**Calculated estimated Vickers hardness and mean nearest-neighbour distance of crystals that contain gallium**

Below are the estimated Vickers hardness and mean nearest-neighbour distance of 11 crystals that contain gallium. All values were calculated at the PET-MAD-S 1.6+D3(BJ) level with UPET 0.3.1.

\begin{tabular}{lrr}
\hline
crystal & estimated Vickers hardness (GPa) & mean nearest-neighbour distance (Å) \\
\hline
Al3GaB2N6 (P1) & 24.5 & 1.69 \\
Al3GaIn2N6 (P31m) & 14.2 & 1.93 \\
AlGaIn2As2P2 (Fmm2) & 5.3 & 2.44 \\
GaAlAs2 (P3m1) & 6.1 & 2.44 \\
Al4GaAs5 (Cm) & 6.1 & 2.44 \\
AlGaIn4As6 (Cm) & 4.5 & 2.50 \\
Ga3In3Sb2As4 (Cm) & 4.5 & 2.53 \\
Ga6In6Sb9AsP2 (P1) & 4.1 & 2.56 \\
GaSb (zinc blende) & 4.4 & 2.64 \\
GaInSb2 (P3m1) & 3.7 & 2.69 \\
Al3GaIn4Sb8 (I-4m2) & 3.4 & 2.70 \\
\hline
\end{tabular}

The largest mean nearest-neighbour distance in the table belongs to Al3GaIn4Sb8 (2.70 Å), and the smallest to Al3GaB2N6 (1.69 Å). As a rule, though not without exceptions, a higher estimated Vickers hardness goes together with a smaller mean nearest-neighbour distance in this table. This does not hold for GaSb and Ga6In6Sb9AsP2. Although the estimated Vickers hardness of GaSb is higher (4.4 GPa compared with 4.1 GPa), its mean nearest-neighbour distance is larger (2.64 Å compared with 2.56 Å).